# Data on elastic constant C11 and elastic constant C44 for crystals of three elements

Listed below are 10 crystals of three elements with their elastic constant C11 and elastic constant C44, as obtained from HISS calculations in the unnamed code.

| crystal | structure | C11 (GPa) | C44 (GPa) |
|---|---|---|---|
| Y3AlO | Pm-3m | 163.9 | 58.3 |
| ZnCd3Te4 | P3m1 | 67.2 | 14.7 |
| BaMgSi3 | I-4m2 | 70.2 | 12.4 |
| Be4CdTe5 | I-4m2 | 110.4 | 41.7 |
| Mg2Sc6N | Fm-3m | 107.7 | 68.2 |
| Y3InO | Pm-3m | 148.3 | 55.1 |
| Mg2Sc6C | Fm-3m | 98.7 | 71.5 |
| Y3GaO | Pm-3m | 164.9 | 51.7 |
| LaCuO2 | P6_3/mmc | 172.4 | 12.8 |
| HfCdN2 | P3m1 | 356.4 | 35.3 |

The elastic constant C44 is highest for Mg2Sc6C (71.5 GPa) and lowest for BaMgSi3 (12.4 GPa). No clear relation between elastic constant C44 and elastic constant C11 is seen in this table. The series Y3AlO 58.3 GPa, Y3GaO 51.7 GPa, Y3InO 55.1 GPa shows no steady trend of elastic constant C44 with the varied element.